## Calculated electron affinity and minimum direct gap of films that contain zinc

Listed below are the electron affinity and minimum direct gap of 15 films that contain zinc. All values were obtained from calculations with HSE06@PBE in GPAW. Relaxation of the crystal structures had been carried out with PBE in advance.

```
crystal           crystal structure                     film  electron affinity (eV)  minimum direct gap (eV)
ZnSb(010)                      Pbca                    3.9 Å                   3.478                      1.7
Zn3Be3Se2S4(010)                 Cm                   16.8 Å                   3.046                      4.0
ZnBeO2(11-20)                  P3m1                    4.5 Å                   3.249                      4.4
ZnSn2O5(001)                   Cmcm                   15.6 Å                   5.708                      2.3
ZnTe(10-10)                wurtzite                    3.8 Å                   3.000                      2.9
ZnO(11-20)                 wurtzite                    4.9 Å                   4.264                      3.3
MgZnF4(100)                    Cmmm                   10.1 Å                   4.212                      6.6
Zn3Te2Se(10-10)                   –  11 Å, Se at the surface                   3.786                      2.2
ZnSiO3(100)                    C2/m                   17.8 Å                   4.644                      3.1
Li2Zn3InN3(110)                   –  10 Å, In at the surface                   3.193                      1.7
Zn2CdHgS4(11-20)               P3m1                    6.0 Å                   3.933                      2.9
MgZn2O3(010)                   Imm2                   19.6 Å                   4.458                      3.2
Mg2ZnCdO4(110)                 P4mm                    6.6 Å                   3.596                      3.2
ZnSe2(110)                     Pa-3                    4.5 Å                   3.981                      2.2
Mg4ZnS5(100)                   C2/m                    5.3 Å                   3.292                      2.6
```

Within this table, the minimum direct gap gives no clear indication of the electron affinity. The mean electron affinity is 4.320 eV among the 6 crystals that contain oxygen and 3.547 eV among those that do not.